### A table of shear modulus, elastic constant C33 and density for crystals of space group R3m

Here we look at 9 crystals of space group R3m. Their shear modulus, elastic constant C33 and density, as listed below, are results of calculations with PET-MAD-S 1.6, performed in UPET. Unlike the other columns, the mean atomic mass does not come from the calculations but from the formula of each crystal.

| crystal | shear modulus (GPa) | C33 (GPa) | density (g/cm³) | mean atomic mass (u) |
|---|---|---|---|---|
| GaIn6Te6Se | 17 | 55.14 | 6.553 | 115 |
| Al2Ga2InSb5 | 25 | 94.67 | 5.017 | 92 |
| Y2ClF | 26 | 82.93 | 4.054 | 58 |
| AlIn6P7 | 32 | 126.63 | 4.437 | 67 |
| VTlC2 | 35 | 204.42 | 7.951 | 70 |
| Al7As6P | 41 | 140.76 | 3.518 | 48 |
| VInC2 | 45 | 221.84 | 5.662 | 47 |
| Al4P3N | 51 | 223.22 | 2.502 | 27 |
| VGaC2 | 66 | 283.32 | 5.002 | 36 |

When we compare elastic constant C33 and shear modulus, we find that the two tend to rise together: a higher elastic constant C33 mostly goes with a higher shear modulus. The tendency does not hold for every pair. Compare Al2Ga2InSb5 and Y2ClF: Al2Ga2InSb5 has the higher elastic constant C33 (94.67 GPa against 82.93 GPa), while its shear modulus is lower (25 GPa against 26 GPa). In the series VGaC2 283.32 GPa, VInC2 221.84 GPa, VTlC2 204.42 GPa, a single element is replaced by the next one down its group, and each replacement lowers the elastic constant C33.